Results for films that contain antimony, ionisation energy and electron affinity

For 7 films that contain antimony, I calculated ionisation energy and electron affinity with PBE in SIESTA, and the table collects them. Before these runs, all structures were relaxed with r2SCAN.

```
crystal            crystal structure    film  ionisation energy (eV)  electron affinity (eV)
Al4GaSb4As(010)                   Cm   8.7 Å                     4.7                     3.9
CuSbS2(100)                     Pnma  15.0 Å                     5.1                     4.8
AlGa2Sb2As(11-20)               P3m1   6.4 Å                     4.8                     4.5
GaSb(110)                zinc blende  11.0 Å                     4.4                     3.8
MgSb2O6(100)                P4_2/mnm   9.5 Å                     8.0                     6.3
AlIn2SbAs2(010)                 Imm2   6.4 Å                     4.5                     4.5
ZrCoSb(110)             half-Heusler   8.6 Å                     3.7                     3.6
```

For ZrCoSb(110) the ionisation energy is 3.7 eV, the lowest in the set, whereas MgSb2O6(100) reaches 8.0 eV, the highest. Mostly, the crystals with a larger electron affinity also show a higher ionisation energy. AlIn2SbAs2(010) goes against this: its electron affinity is larger than that of Al4GaSb4As(010) (4.5 eV against 3.9 eV), yet its ionisation energy is lower, 4.5 eV against 4.7 eV.